# Transverse speed of sound, lattice parameter a, elastic constant C13 and elastic constant C12 for a set of crystals of space group P4mm that contain aluminium

The table lists the transverse speed of sound, lattice parameter a, elastic constant C13 and elastic constant C12 of 9 crystals of space group P4mm that contain aluminium, as calculated with PET-OMAD-S in UPET 0.3.1.

| crystal | transverse speed of sound (km/s) | a (Å) | C13 (GPa) | C12 (GPa) |
|---|---|---|---|---|
| Al3PtRhIr | 2.54 | 2.917 | 176.28 | 135.26 |
| Ti3Ta2Al11 | 3.73 | 3.885 | 61.75 | 93.23 |
| Al3NiRhRu | 3.67 | 2.973 | 117.24 | 140.49 |
| ScAl2InN4 | 3.27 | 3.093 | 131.87 | 51.31 |
| TiAlAg2 | 2.40 | 2.861 | 97.95 | 63.31 |
| Al3CoNiRu | 3.75 | 2.928 | 119.06 | 154.88 |
| Al3NiIrRu | 3.38 | 2.979 | 125.59 | 147.30 |
| TiAlCu2 | 2.39 | 2.863 | 125.54 | 104.22 |
| Al3NiPtRh | 2.47 | 2.908 | 165.15 | 146.99 |

With 3.75 km/s, the transverse speed of sound of Al3CoNiRu is the highest in the table. That of TiAlCu2, 2.39 km/s, is the lowest. A higher transverse speed of sound is in general accompanied by a larger lattice parameter a. One departure is seen for Al3CoNiRu, whose transverse speed of sound of 3.75 km/s is higher than the 3.27 km/s of ScAl2InN4, while its lattice parameter a of 2.928 Å is smaller than the 3.093 Å of ScAl2InN4.